# Tungsten-doped crystals and their calculated distance to the site's neighbours, change in volume per atom and substitution energy

We consider 11 tungsten-doped crystals. Their distance to the site's neighbours, change in volume per atom and substitution energy were calculated at the PBEsol level with the unnamed plane-wave code and are listed in the table.

```
crystal    crystal structure                     defect  mean distance to neighbours (Å)  change in volume (%)  substitution energy (eV)
ZrOs2               P6_3/mmc  W-doped, cell of 36 atoms                             3.03                  −0.7                      2.23
Nb                       bcc  W-doped, cell of 32 atoms                             2.80                  −0.4                     −0.08
TiPt3             Cu3Au type  W-doped, cell of 32 atoms                             2.75                   0.3                      3.37
V3Co                   Pm-3n  W-doped, cell of 32 atoms                             2.70                   0.9                      0.44
Ru7Mo                   Cmm2  W-doped, cell of 32 atoms                             2.68                   0.1                     −0.02
AlRu               CsCl type  W-doped, cell of 32 atoms                             2.59                   0.7                      0.27
Zr2NbC2N               P-3m1  W-doped, cell of 24 atoms                             2.22                  −0.8                      1.27
Ti4O5                   I4/m  W-doped, cell of 36 atoms                             2.11                   0.3                      4.56
Mg3Nb6O11              P-3m1  W-doped, cell of 40 atoms                             2.09                  −0.5                      1.55
Ba2Nb5O9              P4/mmm  W-doped, cell of 32 atoms                             2.06                  −0.7                      1.87
PbSb2O6                P-31m  W-doped, cell of 54 atoms                             1.95                  −0.1                     −1.73
```

The substitution energy ranges from −1.73 eV for W-doped PbSb2O6 to 4.56 eV for W-doped Ti4O5. Sorting the crystals by distance to the site's neighbours does not bring any clear order into their substitution energies. Defect energies are for neutral defects, with atoms exchanged with the pure elements.